# Log entry: basal-plane lattice thermal conductivity at 300 K and Young's modulus of crystals that contain zinc

I calculated the basal-plane lattice thermal conductivity at 300 K and Young's modulus of 7 crystals that contain zinc with PET-OMAD-S+D3(BJ) in UPET 0.3.1, and the table below lists the results.

| crystal | basal-plane lattice thermal conductivity at 300 K (W/(m K)) | Young's modulus (GPa) |
|---|---|---|
| Zn2SiGeP4 (I-4) | 35.9 | 128.1 |
| Zn2SiGeAs4 (I-4) | 18.5 | 103.2 |
| ZnO (wurtzite) | 39.4 | 100.5 |
| Zn2SiGeSb4 (I-4) | 14.4 | 71.2 |
| Zn5Te2Se2S (R3m) | 9.7 | 69.0 |
| MgZnHgS3 (P3m1) | 2.4 | 52.4 |
| MgZnSe2 (P6_3mc) | 8.8 | 49.0 |

- Crystals with a higher basal-plane lattice thermal conductivity at 300 K mostly have a higher Young's modulus as well, though not in every case.
- One exception is ZnO: its basal-plane lattice thermal conductivity at 300 K is higher than that of Zn2SiGeP4 (39.4 W/(m K) against 35.9 W/(m K)), yet its Young's modulus is lower (100.5 GPa against 128.1 GPa).
- The basal-plane lattice thermal conductivity at 300 K of ZnO, 39.4 W/(m K), is the highest basal-plane lattice thermal conductivity at 300 K here, while that of MgZnHgS3, 2.4 W/(m K), is the lowest basal-plane lattice thermal conductivity at 300 K.